Values of formation energy and mean nearest-neighbour distance in a set of crystals of space group Cmmm

We calculated the formation energy and mean nearest-neighbour distance of 14 crystals of space group Cmmm with MACE-MPA-0, using MACE, and list them in the following table.

| crystal | formation energy (eV/atom) | mean nearest-neighbour distance (Å) |
|---|---|---|
| Cu3Ir | 0.0725 | 2.6137 |
| RuPbSe4 | −0.0416 | 2.5474 |
| MnNi5Pt2 | −0.1374 | 2.5913 |
| BaCaAl4Ga4 | −0.3562 | 2.7767 |
| Ga3Ni5 | −0.3724 | 2.4614 |
| InSbS2O2 | −0.8172 | 2.2217 |
| Na5In3O4 | −1.0241 | 2.2684 |
| Zr4CN3 | −1.5755 | 2.3047 |
| Hf4CN3 | −1.6754 | 2.2629 |
| ScTi3N4 | −1.8236 | 2.1385 |
| TaAsO4 | −2.1210 | 2.0278 |
| Ca3Ti2SnO9 | −2.8950 | 2.0716 |
| Sr3Zr2SnO9 | −3.0189 | 2.2196 |
| BaCaZr2O6 | −3.3202 | 2.2297 |

- Of all entries, Cu3Ir has the highest formation energy, at 0.0725 eV/atom, and BaCaZr2O6 the lowest formation energy, at −3.3202 eV/atom.
- In most cases, the higher the formation energy, the larger the mean nearest-neighbour distance.
- Exceptions exist. One is ScTi3N4, whose formation energy of −1.8236 eV/atom is higher than the −3.3202 eV/atom of BaCaZr2O6, while its mean nearest-neighbour distance of 2.1385 Å is smaller than the 2.2297 Å of BaCaZr2O6.
- For the 3 crystals that contain zirconium, the mean formation energy comes to −2.6382 eV/atom. The other crystals average −1.0174 eV/atom.